The basal-plane product of resistivity and mean free path and mean nearest-neighbour distance given here for 6 crystals of three elements come from r2SCAN calculations in the unnamed plane-wave code.

```
crystal,structure,basal-plane product of resistivity and mean free path (×10⁻¹⁶ Ω m²),mean nearest-neighbour distance (Å)
In2Cu3Ag,P3m1,8.6,2.6475
InAu2Pd,P4/mmm,9.5,2.8846
Sc3AlCu2,P4/mmm,11.2,2.8095
RuWN,P4/nmm,5.8,2.3018
TiTaGe,I4/mmm,14.6,2.6355
Ag2AuSb,P3m1,8.7,2.9135
```

The mean nearest-neighbour distance is largest for Ag2AuSb and smallest for RuWN, at 2.9135 Å and 2.3018 Å. Across these crystals, basal-plane product of resistivity and mean free path and mean nearest-neighbour distance vary without a clear connection.